Crystals that contain carbon: Fermi velocity and density of states near the Fermi level

The values in the table are not measured but calculated: Fermi velocity and density of states near the Fermi level for 6 crystals that contain carbon, obtained with RPBE in GPAW. The structures were not relaxed with the same method: that step was done earlier with PBE. The mean atomic mass is not a result of the calculations. It follows directly from the chemical formula.

\begin{tabular}{lrrrr}
\hline
crystal & structure & mean atomic mass (u) & mean Fermi velocity (×10⁵ m/s) & DOS within 0.2 eV of the Fermi level (states/eV per atom) \\
\hline
VGaGeC & R3m & 51 & 4.1 & 0.6 \\
NbVC2 & R-3m & 42 & 4.7 & 0.5 \\
NbGaGeC & R3m & 62 & 6.1 & 0.4 \\
NbAuGeC & R3m & 94 & 5.2 & 0.4 \\
TaGaGeC & R3m & 84 & 6.8 & 0.4 \\
Si3C & R3m & 24 & 6.4 & 0.2 \\
\hline
\end{tabular}

The Fermi velocity ranges from 4.1 ×10⁵ m/s for VGaGeC up to 6.8 ×10⁵ m/s for TaGaGeC. On the whole, the density of states near the Fermi level decreases as the Fermi velocity increases. A case that runs against it is TaGaGeC, whose Fermi velocity of 6.8 ×10⁵ m/s exceeds the 6.4 ×10⁵ m/s of Si3C, while its density of states near the Fermi level of 0.4 states/eV per atom is higher than the value for Si3C, 0.2 states/eV per atom. In the series VGaGeC 4.1 ×10⁵ m/s, NbGaGeC 6.1 ×10⁵ m/s, TaGaGeC 6.8 ×10⁵ m/s, only one element changes, and the Fermi velocity increases every time it is replaced by the next heavier one.